**Table of longitudinal speed of sound and Young's modulus for crystals that contain mercury**

Each of the 13 crystals that contain mercury in the table was calculated with SevenNet-0 in SevenNet, and the columns give the resulting longitudinal speed of sound and Young's modulus.

| crystal | longitudinal speed of sound (km/s) | Young's modulus (GPa) |
|---|---|---|
| MgHgBi (P4/nmm) | 2.23 | 15.4 |
| MgHgBi (half-Heusler) | 2.43 | 9.6 |
| Hg5Se2S3 (Cm) | 2.86 | 30.6 |
| ZnCd3HgTe4Se (C222) | 2.95 | 29.3 |
| Cd2HgSe3 (Imm2) | 3.13 | 32.2 |
| Cd4Hg4SeS7 (Pm) | 3.33 | 35.6 |
| RbHgF3 (cubic perovskite) | 3.35 | 39.3 |
| Cd7HgTe2S6 (P3m1) | 3.42 | 34.2 |
| ScHgF4 (R-3m) | 3.81 | 32.5 |
| Zr3Nb3Hg2 (R32) | 3.85 | 75.2 |
| Cu7HgTe2S6 (P3m1) | 3.88 | 26.4 |
| Be7HgTe2S6 (P3m1) | 4.91 | 71.7 |
| Mg3HgO4 (P2/m) | 5.74 | 124.5 |

Most crystals with a higher Young's modulus also show a higher longitudinal speed of sound, although the pattern is not strict. The tendency does not hold for Cd4Hg4SeS7 and Cu7HgTe2S6. With 35.6 GPa against 26.4 GPa, Cd4Hg4SeS7 leads in Young's modulus, while its longitudinal speed of sound of 3.33 km/s is lower than the 3.88 km/s of Cu7HgTe2S6. The highest Young's modulus in the table belongs to Mg3HgO4 (124.5 GPa), the lowest to MgHgBi (half-Heusler) (9.6 GPa).